### Comparing maximum gap near the Fermi level and substitution energy among silicon-doped crystals

The table below lists the maximum gap near the Fermi level and substitution energy of 12 silicon-doped crystals. All values were calculated with r2SCAN in VASP.

```
crystal      crystal structure                      defect  max. gap near the Fermi level (eV)  substitution energy (eV)
AlIn5As6                    Cm  Si-doped, cell of 24 atoms                               0.287                     1.870
Y2Sc3N5                   Immm  Si-doped, cell of 30 atoms                               0.206                     6.876
AlBN2                   Pmc2_1  Si-doped, cell of 64 atoms                               2.505                     1.580
NaInSe2                   R-3m  Si-doped, cell of 28 atoms                               1.160                     2.091
GaB2As3                   P3m1  Si-doped, cell of 24 atoms                               0.265                     0.913
Ba2In2O5                  Ima2  Si-doped, cell of 36 atoms                               0.970                    −1.621
ZrHf3O8                  I-42m  Si-doped, cell of 24 atoms                               4.510                     3.188
Al5In2As4P3                R3m  Si-doped, cell of 42 atoms                               1.491                     2.628
AlGa2In3N6                  Cm  Si-doped, cell of 36 atoms                               1.080                    −0.489
Na7Al3O8                   P-1  Si-doped, cell of 36 atoms                               3.223                     1.699
AlGa7N8                     Cm  Si-doped, cell of 48 atoms                               1.049                     6.072
Ga4CdO7                   C2/c  Si-doped, cell of 24 atoms                               2.682                    −1.384
```

If we compare maximum gap near the Fermi level and substitution energy, no consistent pattern emerges in this set. Among these crystals, the maximum gap near the Fermi level is largest for Si-doped ZrHf3O8 and smallest for Si-doped Y2Sc3N5, with values of 4.510 eV and 0.206 eV respectively. If we separate the 4 crystals that contain oxygen from the rest, we find an average maximum gap near the Fermi level of 2.846 eV for this group and 1.005 eV for the remaining crystals. In what follows, the defects carry no charge. Their energies assume that atoms are exchanged with the pure elements.